The band gaps shown below were computed for 10 crystals that contain fluorine using revPBE in FLEUR. The geometries were taken from an earlier relaxation with PBEsol. The mean atomic mass listed in the table follows from the formula alone and was not computed.

```
crystal	structure	band gap (eV)	mean atomic mass (u)
CsGeI2F	P4/mmm	0.581	95.67
LaSF	P4/nmm	1.461	63.32
K2NiF6	Fm-3m	1.825	27.88
RbKNiF6	F-43m	1.863	33.03
BaSrI2F2	R-3m	2.415	86.12
LaOF	P4/nmm	2.417	57.97
Na3Cl2F	I4/mmm	5.308	26.48
MgF2	rutile	7.303	20.77
SrF2	fluorite	7.356	41.87
LiF	rock salt	9.417	12.97
```

Among these crystals, LiF has the largest band gap, at 9.417 eV, while CsGeI2F has the smallest, at 0.581 eV. The band gap and the mean atomic mass broadly move in opposite directions: where the band gap is larger, the mean atomic mass is usually lower. Among the departures from this tendency is LaOF. Its band gap of 2.417 eV exceeds the 1.825 eV of K2NiF6, whereas its mean atomic mass (57.97 u) is higher than the 27.88 u found for K2NiF6.